Crystals of space group I-42m that contain oxygen compared by lattice parameter a and minimum direct gap

The values in the following table, the lattice parameter a and minimum direct gap of 8 crystals of space group I-42m that contain oxygen, were obtained from PBE calculations in SIESTA 5.4.2.

```
crystal	a (Å)	minimum direct gap (eV)
ZrTi3O8	4.889	2.54
ZrHf3O8	5.101	4.44
YScAl2O6	5.212	2.99
LaYGa2O6	5.480	3.37
LaYSc2O6	5.672	3.27
NaLaZr2O6	5.746	3.60
KLaSn2O6	5.749	1.07
BaZr2PbO6	5.913	3.33
```

The largest minimum direct gap belongs to ZrHf3O8 (4.44 eV) and the smallest to KLaSn2O6 (1.07 eV). The lattice parameter a does not follow the minimum direct gap in any clear way here.